Density and mean nearest-neighbour distance of crystals that contain palladium

This page collects density and mean nearest-neighbour distance for 9 crystals that contain palladium. All values come from PBEsol calculations in VASP.

<table>
<tr><th>crystal</th><th>density (g/cm³)</th><th>mean nearest-neighbour distance (Å)</th></tr>
<tr><td>CdPd (P4/mmm)</td><td>10.958</td><td>2.809</td></tr>
<tr><td>Pd4Si3Ge (P2_1/m)</td><td>8.134</td><td>2.445</td></tr>
<tr><td>NiAg4PdSn2 (Pm)</td><td>10.391</td><td>2.783</td></tr>
<tr><td>Ni3Pd3Sn2 (Pmm2)</td><td>10.708</td><td>2.627</td></tr>
<tr><td>Cd3Pd (Cu3Au type)</td><td>10.158</td><td>2.949</td></tr>
<tr><td>Sr2ZnPdO4 (P4/mmm)</td><td>5.005</td><td>2.046</td></tr>
<tr><td>NiPdIrSi6 (Imm2)</td><td>6.645</td><td>2.367</td></tr>
<tr><td>Pd4Te5Se3 (P3m1)</td><td>8.149</td><td>2.610</td></tr>
<tr><td>InPd5 (Pmm2)</td><td>11.537</td><td>2.719</td></tr>
</table>

For mean nearest-neighbour distance, the values run between 2.046 Å for Sr2ZnPdO4 and 2.949 Å for Cd3Pd. In most cases, a larger mean nearest-neighbour distance goes together with a higher density. The tendency does not hold for Cd3Pd and InPd5. With 2.949 Å against 2.719 Å, Cd3Pd has the larger mean nearest-neighbour distance, yet its density (10.158 g/cm³) is lower than that of InPd5 (11.537 g/cm³). Whether all of these crystals can be made remains open, since calculations of this kind do not show it. Some exist only on paper.